For 8 crystals of space group I422 that contain fluorine, we calculated lattice parameter a and band gap on the k-point mesh with PBE+U in VASP. The results are in the table. Zero stands for any gap under 0.1 eV. The mean atomic mass is not a calculated result. It follows from the formula.

```
crystal    a (Å)  mean atomic mass (u)  gap on the k-point mesh (eV)
Fe2PbF8     5.29                    43                           2.4
NaLuCo2F8   5.34                    39                           3.6
NaLaCo2F8   5.54                    36                           3.1
NaLaMn2F8   5.54                    35                           4.2
SrNi2F8     5.36                    32                           1.8
CaNi2F8     5.28                    28                           1.7
CaMn2F8     5.41                    27                           3.3
MgNi2F8     5.12                    27                           1.5
```

The band gap on the k-point mesh and the lattice parameter a mostly go together: a larger band gap on the k-point mesh usually means a larger lattice parameter a. Not all crystals follow this. NaLuCo2F8 has a larger band gap on the k-point mesh than NaLaCo2F8, 3.6 eV against 3.1 eV. Its lattice parameter a, 5.34 Å, is still smaller than the 5.54 Å of NaLaCo2F8. Going down the group gives a steady rise in lattice parameter a: MgNi2F8 5.12 Å, CaNi2F8 5.28 Å, SrNi2F8 5.36 Å. Whether every crystal here can be made is not clear from these calculations. Some are hypothetical.